## Table: mean nearest-neighbour distance and maximum zone-centre phonon frequency without LO shift for crystals that contain lead

The table below gives the mean nearest-neighbour distance and maximum zone-centre phonon frequency without LO shift of 10 crystals that contain lead, all calculated with PBEsol in VASP 6.6.1.

```
crystal,structure,mean nearest-neighbour distance (Å),"max. phonon at Γ, no LO shift (cm⁻¹)"
PbI2,Pnma,3.155,115
PbTe,P6_3/mmc,3.137,106
LiPb,CsCl type,3.040,258
MoPb2,P6_222,2.950,156
PbSnS2,P4/mmm,2.913,144
GePbAs2,I-42d,2.572,267
Pb2NCl,P-4m2,2.500,387
SnPb2O6,C2/m,2.099,611
Nb2PbO6,P-31m,2.047,725
Si7PbC8,Pm,1.898,926
```

- PbI2 has the largest mean nearest-neighbour distance in the table (3.155 Å). The smallest mean nearest-neighbour distance belongs to Si7PbC8 (1.898 Å).
- Crystals with a higher maximum zone-centre phonon frequency without LO shift mostly have a smaller mean nearest-neighbour distance, though not without exceptions.
- LiPb and PbSnS2 go against this. The maximum zone-centre phonon frequency without LO shift of LiPb is higher (258 cm⁻¹ against 144 cm⁻¹), but its mean nearest-neighbour distance is larger (3.040 Å against 2.913 Å).